**Table of elastic constant C11, minimum direct gap, effective hole mass and Young's modulus across crystals that contain indium**

For 10 crystals that contain indium we calculated the elastic constant C11, minimum direct gap, effective hole mass and Young's modulus with r2SCAN, using the unnamed code. The results are collected in the table below.

| crystal | C11 (GPa) | minimum direct gap (eV) | hole mass (mₑ) | Young's modulus (GPa) |
|---|---|---|---|---|
| AlInO3 (R-3c) | 347 | 2.81 | 5.7 | 211.39 |
| LuGa2InO6 (P-3m1) | 288 | 2.50 | 2.5 | 218.92 |
| ScGa2InO6 (P-3m1) | 308 | 2.98 | 2.4 | 228.96 |
| In2MoO6 (P4_2/mnm) | 231 | 1.34 | 1.9 | 197.97 |
| AlGa2InO6 (P-3m1) | 315 | 2.95 | 1.7 | 214.33 |
| GaInO3 (R3c) | 347 | 2.51 | 1.5 | 213.47 |
| Sc5InN6 (P-3m1) | 428 | 1.65 | 0.4 | 358.79 |
| AlIn3N4 (P3m1) | 239 | 0.59 | 0.2 | 169.61 |
| In5BN6 (P31m) | 259 | 0.42 | 0.2 | 187.55 |
| AlGa2In3As6 (P31m) | 112 | 0.45 | 0.1 | 88.77 |

The table shows a positive tendency between Young's modulus and elastic constant C11. A higher Young's modulus mostly comes with a higher elastic constant C11. When LuGa2InO6 and AlInO3 are compared, the tendency is reversed: LuGa2InO6 has the higher Young's modulus, 218.92 GPa against 211.39 GPa, yet its elastic constant C11 is lower, 288 GPa against 347 GPa.

ScGa2InO6 and GaInO3 are a further exception. The Young's modulus is higher for ScGa2InO6 (228.96 GPa) than for GaInO3 (213.47 GPa), but the elastic constant C11 does not follow, since 308 GPa for ScGa2InO6 is lower than 347 GPa for GaInO3. The Young's modulus spans a range from 88.77 GPa for AlGa2In3As6 up to 358.79 GPa for Sc5InN6. The 4 crystals that contain aluminium have a mean Young's modulus of 171.03 GPa. The others average 234.28 GPa.